# Maximum atomic spin moment and gap between filled and empty levels of point defects in crystals that contain lithium

Below are 11 point defects in crystals that contain lithium. For each, the table gives maximum atomic spin moment and gap between filled and empty levels as calculated with PBE0@PBE in GPAW 26.7.0. The calculations use structures relaxed beforehand with PBE.

| crystal | crystal structure | defect | max. spin moment of an atom (μB) | gap between filled and empty levels (eV) |
|---|---|---|---|---|
| LiYNCl | R3m | N vacancy, cell of 27 atoms | 0.08 | 1.141 |
| Li3SbTe4 | P-43m | Te-on-Sb antisite, cell of 32 atoms | 0.09 | 1.194 |
| LiPdClO6 | P312 | H interstitial, cell of 28 atoms | 0.12 | 1.903 |
| Li2S | antifluorite | Cd-doped, cell of 48 atoms | 0.16 | 1.465 |
| LiSiNO | Pca2_1 | N vacancy, cell of 31 atoms | 0.17 | 2.344 |
| NaLiC2 | C2 | H interstitial, cell of 25 atoms | 0.22 | 3.248 |
| LiHF2 | R-3m | F vacancy, −2% biaxial strain in the (0001) plane, cell of 31 atoms | 0.22 | 4.897 |
| LiF | I4/mmm | H interstitial, +0.5% biaxial strain in the (001) plane, cell of 33 atoms | 0.24 | 4.992 |
| Li2GeTeO6 | R3 | Te vacancy, cell of 39 atoms | 0.45 | 2.677 |
| Li2PdP2O7 | Imma | F-doped, cell of 24 atoms | 0.70 | 2.112 |
| CsLiSO4 | P6_3 | S vacancy, cell of 27 atoms | 0.93 | 3.590 |

The maximum atomic spin moment follows the gap between filled and empty levels in most cases. A larger gap between filled and empty levels tends to mean a larger maximum atomic spin moment. Compare the F vacancy in LiHF2 with F-doped Li2PdP2O7. The F vacancy in LiHF2 has the larger gap between filled and empty levels (4.897 eV against 2.112 eV), but its maximum atomic spin moment is smaller (0.22 μB against 0.70 μB). The H interstitial in LiF has the largest gap between filled and empty levels in the table, 4.992 eV. The N vacancy in LiYNCl has the smallest gap between filled and empty levels, 1.141 eV.